# Band gaps across crystals of space group Imma

SCAN calculations in VASP 6.6.1 gave the band gaps listed here for 10 crystals of space group Imma. The geometries used here were relaxed with PBE beforehand. The mean atomic mass is not a calculated result but follows from the formula.

| crystal | mean atomic mass (u) | band gap (eV) |
|---|---|---|
| Ag2BrCl | 82.8 | 1.11 |
| W2Si3Ge | 87.4 | 0.00 |
| HfSnS4 | 70.9 | 0.61 |
| MgSnO2 | 43.8 | 2.17 |
| SrZrO3 | 45.4 | 4.06 |
| ZrNbMn | 79.7 | 0.00 |
| SrRuO3 | 47.3 | 0.00 |
| AlInCdO4 | 45.5 | 1.83 |
| GeSnO2 | 55.8 | 1.01 |
| Hf2TaNbC4 | 84.9 | 0.00 |

Where the band gap is larger, the mean atomic mass is usually lower. One exception is Ag2BrCl compared with SrRuO3: a larger band gap (1.11 eV against 0.00 eV), but a higher mean atomic mass (82.8 u against 47.3 u). Of the crystals, 5 contain oxygen. Their mean band gap is 1.81 eV, against 0.34 eV for the others.